The calculations used PBEsol as implemented in VASP. They were carried out for 11 crystals of space group P6_3/mmc that contain iron. The table gives the resulting mean nearest-neighbour distance and maximum atomic spin moment.

| crystal | mean nearest-neighbour distance (Å) | max. spin moment of an atom (μB) |
|---|---|---|
| Fe3Mo | 2.4570 | 0.41 |
| TiFe2 | 2.4255 | 0.88 |
| Fe3GeC2 | 2.0095 | 1.32 |
| FeSi | 2.2450 | 1.38 |
| ScFe2 | 2.5434 | 1.48 |
| FeAs | 2.3122 | 1.54 |
| BaFeO3 | 2.0678 | 1.67 |
| Be2Fe | 2.1550 | 1.82 |
| CrFeGe | 2.4271 | 2.02 |
| GaFe3 | 2.4686 | 2.14 |
| FeWN2 | 2.1096 | 2.39 |

The largest maximum atomic spin moment in the table belongs to FeWN2, with 2.39 μB. The smallest belongs to Fe3Mo, with 0.41 μB. In this table, the mean nearest-neighbour distance does not follow the maximum atomic spin moment in any clear way.